Calculated elastic constant C33, Debye temperature, maximum zone-centre phonon frequency without LO shift and net spin moment per atom of crystals that contain manganese

Here we look at 7 crystals that contain manganese. For each one, PBEsol calculations in the unnamed code gave the elastic constant C33, Debye temperature, maximum zone-centre phonon frequency without LO shift and net spin moment per atom shown in the table.

| crystal | structure | C33 (GPa) | elastic Debye temperature (K) | max. phonon at Γ, no LO shift (cm⁻¹) | net moment per atom (μB) |
|---|---|---|---|---|---|
| MnNiC2O6 | R-3 | 146.22 | 584 | 1402 | 0.300 |
| MnCoC2O6 | R-3 | 134.63 | 541 | 1370 | 0.200 |
| MnCoF6 | R-3 | 98.44 | 422 | 556 | 0.750 |
| Mn2FeP6C6 | P-31m | 105.41 | 418 | 1396 | 0.133 |
| La2MnCdO6 | R-3 | 224.60 | 321 | 661 | 0.300 |
| MnInAsSe | R3m | 79.66 | 214 | 225 | 1.246 |
| Mn2FeAs6C6 | P-31m | 24.87 | 148 | 1082 | 0.667 |

In most cases a crystal with a larger net spin moment per atom than another has a lower maximum zone-centre phonon frequency without LO shift. One pair that goes against it is MnNiC2O6 (net spin moment per atom 0.300 μB, maximum zone-centre phonon frequency without LO shift 1402 cm⁻¹) and MnCoC2O6 (net spin moment per atom 0.200 μB, maximum zone-centre phonon frequency without LO shift 1370 cm⁻¹). MnNiC2O6 has the larger net spin moment per atom, yet its maximum zone-centre phonon frequency without LO shift is higher.

The highest maximum zone-centre phonon frequency without LO shift in the table belongs to MnNiC2O6 (1402 cm⁻¹), the lowest to MnInAsSe (225 cm⁻¹). Mean maximum zone-centre phonon frequency without LO shift: 1312 cm⁻¹ for the 4 crystals that contain carbon, 481 cm⁻¹ for all others.